The table below lists the effective electron mass and band gap of 9 crystals of four elements, calculated with PBE in Quantum ESPRESSO 7.5.

<table>
<tr><th>crystal</th><th>electron mass (mₑ)</th><th>band gap (eV)</th></tr>
<tr><td>CaLi4B2O6 (Pnnm)</td><td>0.62</td><td>4.835</td></tr>
<tr><td>Ba2ZrSi2O8 (P4bm)</td><td>0.50</td><td>4.485</td></tr>
<tr><td>Ca4Se3SO12 (Pm)</td><td>1.55</td><td>3.886</td></tr>
<tr><td>Sr2CaHf2O7 (I4mm)</td><td>0.52</td><td>3.715</td></tr>
<tr><td>HfSi2SnO8 (Immm)</td><td>0.33</td><td>2.302</td></tr>
<tr><td>La2LuAlO6 (P4/mmm)</td><td>0.71</td><td>2.269</td></tr>
<tr><td>MgZnIn4O8 (F-43m)</td><td>0.21</td><td>1.526</td></tr>
<tr><td>Sc2InBN4 (P3m1)</td><td>0.24</td><td>1.062</td></tr>
<tr><td>AlIn4AsP4 (Imm2)</td><td>0.05</td><td>0.546</td></tr>
</table>

The band gap and the effective electron mass tend to rise together: where the band gap is larger, the effective electron mass is usually larger too. An exception: Ba2ZrSi2O8 has a larger band gap than La2LuAlO6 (4.485 eV and 2.269 eV), but the effective electron mass of Ba2ZrSi2O8, 0.50 mₑ, is smaller than that of La2LuAlO6, 0.71 mₑ. Of the crystals in the table, 3 contain indium. Their mean band gap is 1.045 eV, against 3.582 eV for the others.